Data on indium-doped crystals that contain germanium: density of states near the Fermi level, substitution energy and distance to the site's neighbours

This table gives density of states near the Fermi level, substitution energy and distance to the site's neighbours for 13 indium-doped crystals that contain germanium. They were computed in the unnamed code at the PBE level.

<table>
<tr><th>crystal</th><th>crystal structure</th><th>defect</th><th>DOS within 0.4 eV of the Fermi level (states/eV per atom)</th><th>substitution energy (eV)</th><th>mean distance to neighbours (Å)</th></tr>
<tr><td>Ti3VSi2Ge2</td><td>Pmmm</td><td>In-doped, cell of 32 atoms</td><td>0.705</td><td>1.3</td><td>2.84</td></tr>
<tr><td>Ti2Ta2Si3Ge</td><td>Pm</td><td>In-doped, cell of 32 atoms</td><td>0.629</td><td>1.0</td><td>2.83</td></tr>
<tr><td>CoNiRuGe6</td><td>P3m1</td><td>In-doped, cell of 36 atoms</td><td>0.423</td><td>−0.1</td><td>2.87</td></tr>
<tr><td>CuPdSi2Ge2</td><td>R3m</td><td>In-doped, cell of 24 atoms</td><td>0.352</td><td>−0.2</td><td>2.85</td></tr>
<tr><td>LaIrGe3</td><td>I4mm</td><td>In-doped, cell of 25 atoms</td><td>0.341</td><td>0.8</td><td>2.60</td></tr>
<tr><td>Co2Ni2Si7Ge</td><td>Fmm2</td><td>In-doped, cell of 24 atoms</td><td>0.269</td><td>1.6</td><td>2.51</td></tr>
<tr><td>Ge</td><td>R-3</td><td>In-doped, cell of 32 atoms</td><td>0.196</td><td>0.4</td><td>2.75</td></tr>
<tr><td>Si3Ge4Sn2C</td><td>Imm2</td><td>In-doped, cell of 30 atoms</td><td>0.180</td><td>0.5</td><td>2.58</td></tr>
<tr><td>Ge3Sn</td><td>R3m</td><td>In-doped, cell of 28 atoms</td><td>0.166</td><td>0.7</td><td>2.73</td></tr>
<tr><td>Si2GeC</td><td>Pmm2</td><td>In-doped, cell of 32 atoms</td><td>0.159</td><td>1.2</td><td>2.29</td></tr>
<tr><td>Si3Ge3Sn2C2</td><td>Cm</td><td>In-doped, cell of 30 atoms</td><td>0.116</td><td>−0.1</td><td>2.28</td></tr>
<tr><td>Si3Ge5Sn2</td><td>R3m</td><td>In-doped, cell of 30 atoms</td><td>0.107</td><td>0.2</td><td>2.65</td></tr>
<tr><td>Si8GeC7</td><td>Pm</td><td>In-doped, cell of 32 atoms</td><td>0.016</td><td>1.0</td><td>2.20</td></tr>
</table>

In-doped CoNiRuGe6 has the largest distance to the site's neighbours, 2.87 Å, while In-doped Si8GeC7 has the smallest, 2.20 Å. Where the density of states near the Fermi level is higher, the distance to the site's neighbours is mostly larger too. In-doped Co2Ni2Si7Ge and In-doped Ge3Sn go against this tendency. The density of states near the Fermi level of In-doped Co2Ni2Si7Ge is higher (0.269 states/eV per atom against 0.166 states/eV per atom), yet its distance to the site's neighbours is smaller: 2.51 Å against 2.73 Å. The mean distance to the site's neighbours is 2.34 Å for the 4 crystals that contain carbon and 2.74 Å for the others. The defects are in the neutral charge state, and their energies are given for exchange of atoms with the pure elements.